# Electron affinity and band gap of sheets that contain selenium from calculation

For 14 sheets that contain selenium, the electron affinity and band gap given in the table were obtained from MS2 calculations performed with GPAW 26.7.0. The geometries were taken from earlier relaxations performed with PBE+D3(BJ).

```
crystal	form	electron affinity (eV)	band gap (eV)
GaSe	single layer	3.606	2.484
Al2SeS	2 layers	4.051	2.052
InSe	single layer	4.217	1.983
Ga3Te2Se	2 layers	3.690	1.533
PtSe2	single layer	4.321	1.482
Ga2TeSe	2 layers	3.801	1.412
GaInSeS	3 layers	4.582	1.277
MoSe2	3 layers	4.151	1.035
Bi2Te2Se	single layer	4.484	0.995
ScBi2SbTe4Se2	2 layers	4.508	0.786
HfSeS	4 layers	5.343	0.624
HfSe2	3 layers	5.156	0.539
ZrSe2	2 layers	5.255	0.536
GeSnSe4	single layer	5.507	0.406
```

Of all entries, GeSnSe4 shows the largest electron affinity, 5.507 eV, and GaSe the smallest, 3.606 eV. In general, a larger band gap goes along with a smaller electron affinity in this set.

For InSe and Ga2TeSe the tendency does not hold. With 1.983 eV, the band gap of InSe is larger than the 1.412 eV of Ga2TeSe, yet its electron affinity, 4.217 eV, is larger than 3.801 eV. Averaged over the 4 crystals that contain gallium, the electron affinity is 3.920 eV, compared with 4.699 eV for the others.